This entry collects 11 films with (110) faces. For each one, the ionisation energy and minimum direct gap were calculated with r2SCAN, and the runs were done in GPAW. Be aware that the structures were not relaxed with the same method. The relaxation was done earlier with PBE.

| crystal | crystal structure | film | ionisation energy (eV) | minimum direct gap (eV) |
|---|---|---|---|---|
| NaCl(110) | rock salt | 8.0 Å | 6.7 | 5.1 |
| ScPO4(110) | I4_1/amd | 4.7 Å | 8.2 | 4.6 |
| BeS(110) | zinc blende | 8.6 Å | 6.8 | 3.7 |
| BN(110) | zinc blende | 16.6 Å | 7.0 | 3.6 |
| CsH(110) | CsCl type | 10.9 Å | 3.0 | 3.3 |
| SiGe(110) | zinc blende | 4.0 Å, H-capped | 5.2 | 2.4 |
| SiSe2(110) | I-42d | 8.0 Å | 6.5 | 2.2 |
| GaAs(110) | – | 10 Å, As at the surface | 5.2 | 1.3 |
| GaP(110) | zinc blende | 5.8 Å | 5.7 | 1.1 |
| LiCdAs(110) | half-Heusler | 8.9 Å | 4.4 | 0.9 |
| SiGeSn2(110) | C2/m | 18.3 Å, H-capped | 4.7 | 0.6 |

Looking down the table, you will see that a higher ionisation energy mostly comes with a larger minimum direct gap, although not in every case. CsH(110) runs against this trend. Its minimum direct gap is larger than that of GaP(110) (3.3 eV against 1.1 eV), yet its ionisation energy is lower (3.0 eV against 5.7 eV). The same kind of exception appears for NaCl(110) and BN(110). The minimum direct gap of NaCl(110) is larger (5.1 eV against 3.6 eV for BN(110)), and still its ionisation energy is lower, with 6.7 eV compared with 7.0 eV. Of all entries, NaCl(110) has the largest minimum direct gap (5.1 eV) and SiGeSn2(110) has the smallest minimum direct gap (0.6 eV).